# Crystals of two elements compared by basal-plane phonon-limited hole mobilities at 300 K

The following table gives calculated basal-plane phonon-limited hole mobilities at 300 K for 7 crystals of two elements. The calculations used r2SCAN and were carried out in VASP. Mobilities combine HSE06 bands (VASP) with GGA electron–phonon couplings (Quantum ESPRESSO). The mean atomic mass is listed for reference only. It is taken from the formula and was not calculated.

| crystal | mean atomic mass (u) | basal-plane phonon-limited hole mobility at 300 K (cm²/(V s)) |
|---|---|---|
| ZnTe (wurtzite) | 96 | 180 |
| NbN (I4_1md) | 53 | 5610 |
| GaN (P4_2/mnm) | 42 | 75 |
| MgTe (NiAs type) | 76 | 23 |
| AlN (wurtzite) | 20 | 28 |
| ZnS (wurtzite) | 49 | 41 |
| MoN2 (P-6m2) | 41 | 1951 |

Of the crystals listed, NbN has the highest basal-plane phonon-limited hole mobility at 300 K (5610 cm²/(V s)) and MgTe has the lowest basal-plane phonon-limited hole mobility at 300 K (23 cm²/(V s)). Knowing the mean atomic mass of a crystal in this set does not tell you much about its basal-plane phonon-limited hole mobility at 300 K.